**Table of band gaps for crystals that contain aluminium**

For 10 crystals that contain aluminium I computed the band gaps using r2SCAN+D4 as implemented in VASP. The values are collected below. The crystal structures were relaxed beforehand with PBE+D3(BJ), not with the method used here. The mean atomic mass is determined by the formula and is not a computed result.

| crystal | structure | band gap (eV) | mean atomic mass (u) |
|---|---|---|---|
| AlAuO2 | P4/mmm | 0.0 | 64 |
| AlAgSeO | Pmm2 | 0.0 | 57 |
| AlB2As3 | P-6m2 | 0.0 | 46 |
| Al2B2AsN3 | R3m | 0.0 | 24 |
| Al2GaBN4 | P-6m2 | 2.1 | 24 |
| AlOF | Pmmn | 6.4 | 21 |
| AlBN2 | P3m1 | 0.0 | 16 |
| AlB3N4 | Pmm2 | 3.1 | 14 |
| AlB5N6 | P-62m | 4.4 | 14 |
| AlB7N8 | Imm2 | 3.4 | 13 |

As a rule, a higher mean atomic mass goes with a smaller band gap in this table. Compare Al2GaBN4 with AlBN2: the first has the higher mean atomic mass (24 u against 16 u) and still the larger band gap (2.1 eV against 0.0 eV). A further exception appears when I compare AlOF with AlB3N4. AlOF has the higher mean atomic mass of the two, 21 u against 14 u, yet the band gap of AlOF is larger, with 6.4 eV against 3.1 eV for AlB3N4.